Degree of spin polarisation near the Fermi level and density of states near the Fermi level of crystals that contain platinum

For 9 crystals that contain platinum, the table gives the degree of spin polarisation near the Fermi level and density of states near the Fermi level, as calculated with LDA in SIESTA 5.4.2. Unlike the other columns, the mean atomic mass is not a result of the calculations but of the formula.

| crystal | structure | degree of spin polarisation (%) | mean atomic mass (u) | DOS within 0.2 eV of the Fermi level (states/eV per atom) |
|---|---|---|---|---|
| Fe2Ni3Pt3 | Pmmm | 59 | 109 | 0.9 |
| FeCo2Pt | P2/m | 45 | 92 | 1.0 |
| Mn6NiPt | P4/mmm | 7 | 73 | 1.4 |
| FeNiPdPt | Pmmm | 57 | 104 | 1.0 |
| PtReSb | half-Heusler | 5 | 168 | 1.8 |
| FeCoPt | C2/m | 37 | 103 | 1.1 |
| Al2CoPt | Heusler | 28 | 77 | 0.6 |
| Fe2CoPtB2 | Fmm2 | 42 | 65 | 1.0 |
| VPt2S6 | C2/m | 77 | 70 | 0.4 |

The highest degree of spin polarisation near the Fermi level belongs to VPt2S6, at 77 %. The lowest belongs to PtReSb, at 5 %. In most cases, the crystal with the higher density of states near the Fermi level has the lower degree of spin polarisation near the Fermi level. FeCo2Pt and Al2CoPt go against this. FeCo2Pt has the higher density of states near the Fermi level (1.0 states/eV per atom against 0.6 states/eV per atom), yet its degree of spin polarisation near the Fermi level is higher: 45 % against 28 %.